### Computed net spin moment per atom and density of states near the Fermi level of crystals that contain copper

I computed net spin moment per atom and density of states near the Fermi level for 11 crystals that contain copper with WC, using FLEUR. The results are in the table. Structural relaxation was done separately, with PBEsol. The mean atomic mass is not computed. I derived it from the formula.

| crystal | net moment per atom (μB) | DOS within 0.2 eV of the Fermi level (states/eV per atom) | mean atomic mass (u) |
|---|---|---|---|
| Co4Ni3Cu (P-4m2) | 1.0 | 1.11 | 59.4 |
| Co7Cu (P4/mmm) | 1.4 | 1.12 | 59.5 |
| Co3Cu (P4/mmm) | 1.2 | 1.09 | 60.1 |
| Co2Cu (I4/mcm) | 1.1 | 1.10 | 60.5 |
| Co5Cu3 (R-3m) | 1.0 | 1.08 | 60.7 |
| NiCu (C2) | 0.1 | 1.11 | 61.1 |
| CoCu3 (Pmm2) | 0.4 | 0.84 | 62.4 |
| CoCu3 (P-6m2) | 0.4 | 0.62 | 62.4 |
| NbFeCo3Cu3 (P-4m2) | 0.6 | 0.61 | 64.5 |
| ZnFeCuMo (P4mm) | 0.6 | 0.61 | 70.2 |
| InCoCu2 (P4mm) | 0.1 | 0.70 | 75.2 |

The mean atomic mass and the net spin moment per atom tend to move in opposite directions here. Compare ZnFeCuMo and NiCu. The mean atomic mass of ZnFeCuMo is higher (70.2 u against 61.1 u), but its net spin moment per atom, 0.6 μB, is larger than that of NiCu, 0.1 μB. Co3Cu and Co4Ni3Cu break the tendency too. Co3Cu has the higher mean atomic mass (60.1 u against 59.4 u), yet its net spin moment per atom is larger (1.2 μB against 1.0 μB). Co2Cu and NiCu have nearly the same mean atomic mass, 60.5 u and 61.1 u, but clearly different net spin moments per atom: 1.1 μB and 0.1 μB.